Crystals that contain aluminium: band gaps

For 13 crystals that contain aluminium, the band gaps were calculated with PBE+D3(BJ) in GPAW 26.7.0. The results are listed in the table below. The mean atomic mass follows from the formula of each crystal and therefore does not depend on the calculations.

| crystal | mean atomic mass (u) | band gap (eV) |
|---|---|---|
| AlPS4 (I222) | 31.03 | 2.258 |
| Zn2Al2S5 (P-3m1) | 38.34 | 0.377 |
| Al2SeS (P-3m1) | 41.25 | 1.206 |
| AlGaInP3 (P3m1) | 50.74 | 1.165 |
| Al2SbP (R3m) | 51.67 | 0.467 |
| AlAgSeO (Pmm2) | 57.46 | 0.000 |
| Al2Se3 (P-3m1) | 58.18 | 0.345 |
| Al2SbAs (P4mm) | 62.66 | 0.000 |
| AlBr3 (C2/m) | 66.67 | 3.554 |
| Al2GaInSe6 (P-3m1) | 71.23 | 0.000 |
| VAlTe4 (P-6m2) | 98.05 | 0.000 |
| AlAuTeSe (Pmm2) | 107.63 | 0.000 |
| TaAlTe4 (P2/m) | 119.72 | 0.000 |

There is a general tendency for the band gap to be smaller where the mean atomic mass is higher. Compare AlBr3 (mean atomic mass 66.67 u, band gap 3.554 eV) with Zn2Al2S5 (mean atomic mass 38.34 u, band gap 0.377 eV). The mean atomic mass is higher for AlBr3, but the band gap is larger, contrary to the tendency.